Distance to the site's neighbours and change in volume per atom of point defects in crystals that contain cadmium

What this table holds is the distance to the site's neighbours and change in volume per atom of 12 point defects in crystals that contain cadmium. None of it is measured: every value comes from PET-OMAD-S calculations run in UPET 0.3.1.

```
crystal    crystal structure                                           defect  mean distance to neighbours (Å)  change in volume (%)
Cd2TeSe                  R3m                                          14.3% N                            2.170                -4.271
Ga2CdSe4                  C2  10% Si, +1.5% biaxial strain in the (110) plane                            2.325                -0.254
ZnCdTe2                 P3m1                        P-doped, cell of 36 atoms                            2.427                -1.737
Cd3TeSe2                P3m1                                            25% P                            2.550                -2.400
Cd2AsP3                   C2                       Ag-doped, cell of 24 atoms                            2.553                -1.113
Zn3CdSe4               P-43m                       In-doped, cell of 32 atoms                            2.602                 0.728
Cd3Hg2Te5                R3m                                         11.1% Ga                            2.676                -0.561
Cd3SeS2               I4/mmm                                           10% As                            2.763                 0.852
Cd2Rh                 P4/mmm  25% Pd, −0.8% biaxial strain in the (001) plane                            2.774                -0.020
Cd4Se3S                Pm-3m                                           25% In                            2.805                 1.660
CdPbS2                Pmn2_1                                         12.5% Bi                            2.842                -0.742
LiCd                    R-3m                                         6.25% In                            3.002                 1.084
```

The distance to the site's neighbours and the change in volume per atom go the same way on the whole, in that the larger the one, the larger the other, as a rule rather than without fail. Compare CdPbS2 with 12.5% Bi with In-doped Zn3CdSe4. The distance to the site's neighbours is larger for CdPbS2 with 12.5% Bi (2.842 Å against 2.602 Å), but the change in volume per atom of CdPbS2 with 12.5% Bi is smaller (-0.742 % against 0.728 %). Of the crystals here, 4 contain tellurium. Their mean distance to the site's neighbours is 2.456 Å, against 2.708 Å for the others.